# Properties of crystals that contain carbon: density and elastic constant C12

For 8 crystals that contain carbon, the density and elastic constant C12 were calculated with GFN1-xTB, using tblite 0.8.0, and are collected in the table. Values of mean atomic mass are taken from the formula and were not calculated.

```json
[
  {"crystal": "NbSi3C4", "structure": "P3m1", "mean atomic mass (u)": 28, "density (g/cm³)": 3.9, "C12 (GPa)": 119.2},
  {"crystal": "VSi5C6", "structure": "P-4m2", "mean atomic mass (u)": 22, "density (g/cm³)": 3.3, "C12 (GPa)": 59.9},
  {"crystal": "SiGeC6", "structure": "P-4m2", "mean atomic mass (u)": 22, "density (g/cm³)": 4.3, "C12 (GPa)": 89.7},
  {"crystal": "Ge2C", "structure": "Fd-3m", "mean atomic mass (u)": 52, "density (g/cm³)": 5.7, "C12 (GPa)": 38.0},
  {"crystal": "NaCdC12", "structure": "P6/mmm", "mean atomic mass (u)": 20, "density (g/cm³)": 2.7, "C12 (GPa)": 180.6},
  {"crystal": "LiCdC12", "structure": "P6/mmm", "mean atomic mass (u)": 19, "density (g/cm³)": 2.6, "C12 (GPa)": 188.8},
  {"crystal": "LiZnC12", "structure": "P6/mmm", "mean atomic mass (u)": 15, "density (g/cm³)": 2.3, "C12 (GPa)": 192.9},
  {"crystal": "LiHgC12", "structure": "P6/mmm", "mean atomic mass (u)": 25, "density (g/cm³)": 3.4, "C12 (GPa)": 180.2}
]
```

In general, the elastic constant C12 is lower where the density is higher. Not all crystals follow this pattern. For NbSi3C4, the density is 3.9 g/cm³ and thus higher than the 3.3 g/cm³ of VSi5C6, while the elastic constant C12 of NbSi3C4 (119.2 GPa) is higher than that of VSi5C6 (59.9 GPa).